The following table gives calculated values for the effective hole mass, band gap and volume per atom of 13 crystals of four elements. The calculations were carried out in Quantum ESPRESSO with PBEsol. Band gaps calculated with PBEsol are usually smaller than measured ones. These results do not settle whether each crystal can be made in practice. Some of the crystals considered here exist only on paper.

```json
[
  {"crystal": "CsRbAs2O4 (Pmc2_1)", "hole mass (mₑ)": 3.433, "band gap (eV)": 3.72, "volume per atom (Å³)": 21.0},
  {"crystal": "Ta2CuAgO6 (R32)", "hole mass (mₑ)": 3.058, "band gap (eV)": 0.79, "volume per atom (Å³)": 11.4},
  {"crystal": "HfTiSi2O8 (Immm)", "hole mass (mₑ)": 1.786, "band gap (eV)": 1.42, "volume per atom (Å³)": 9.6},
  {"crystal": "Li2TiWO6 (R3)", "hole mass (mₑ)": 1.742, "band gap (eV)": 3.63, "volume per atom (Å³)": 10.4},
  {"crystal": "InCuW2O8 (C2/c)", "hole mass (mₑ)": 1.510, "band gap (eV)": 0.69, "volume per atom (Å³)": 11.5},
  {"crystal": "Ba2MgB2O6 (R-3m)", "hole mass (mₑ)": 1.240, "band gap (eV)": 4.79, "volume per atom (Å³)": 12.3},
  {"crystal": "LiMg4B3N6 (Im-3m)", "hole mass (mₑ)": 1.132, "band gap (eV)": 1.27, "volume per atom (Å³)": 10.4},
  {"crystal": "Mg4TeSe2S (I-42m)", "hole mass (mₑ)": 0.593, "band gap (eV)": 2.36, "volume per atom (Å³)": 26.8},
  {"crystal": "KMg4As2P (P4/mmm)", "hole mass (mₑ)": 0.585, "band gap (eV)": 1.04, "volume per atom (Å³)": 24.2},
  {"crystal": "YScAl2N4 (Fmmm)", "hole mass (mₑ)": 0.438, "band gap (eV)": 0.67, "volume per atom (Å³)": 10.7},
  {"crystal": "MgZnCd2O4 (Amm2)", "hole mass (mₑ)": 0.254, "band gap (eV)": 0.35, "volume per atom (Å³)": 13.9},
  {"crystal": "CaMg2BiP (P3m1)", "hole mass (mₑ)": 0.202, "band gap (eV)": 0.60, "volume per atom (Å³)": 25.1},
  {"crystal": "CsKGe2Cl6 (P4/mmm)", "hole mass (mₑ)": 0.055, "band gap (eV)": 0.52, "volume per atom (Å³)": 27.9}
]
```

Among these crystals, the effective hole mass is largest for CsRbAs2O4 and smallest for CsKGe2Cl6, with values of 3.433 mₑ and 0.055 mₑ respectively. Broadly speaking, the effective hole mass increases with the band gap in this set, so that a larger band gap generally means a larger effective hole mass.

The trend does not hold for Ba2MgB2O6 and Ta2CuAgO6. Although the band gap of Ba2MgB2O6 is larger (4.79 eV compared with 0.79 eV), its effective hole mass of 1.240 mₑ is smaller than the 3.058 mₑ of Ta2CuAgO6. One more exception can be observed. Here Mg4TeSe2S shows a larger band gap than InCuW2O8, with 2.36 eV against 0.69 eV, while the effective hole mass of Mg4TeSe2S (0.593 mₑ) is smaller than that of InCuW2O8 (1.510 mₑ).